Here we give the band gap and mean nearest-neighbour distance for 12 single layers that contain selenium. These are calculated values, obtained with PW91 in GPAW.

| crystal | band gap (eV) | mean nearest-neighbour distance (Å) |
|---|---|---|
| SnTeSe | 0.00 | 2.895 |
| ScBiTeSe2 | 0.79 | 2.853 |
| ScSbTeSe2 | 0.64 | 2.823 |
| ZrHf2Se6 | 0.58 | 2.688 |
| TiTeSe | 0.17 | 2.647 |
| ZrTaSe4 | 0.00 | 2.631 |
| WTeSe | 1.34 | 2.618 |
| Mo2Se3S | 1.46 | 2.477 |
| SiSnSe3S | 0.24 | 2.475 |
| ReSeS | 0.00 | 2.450 |
| Ga2SeS | 1.98 | 2.435 |
| NbSeO | 0.00 | 2.269 |

No clear relation between band gap and mean nearest-neighbour distance shows up in this table.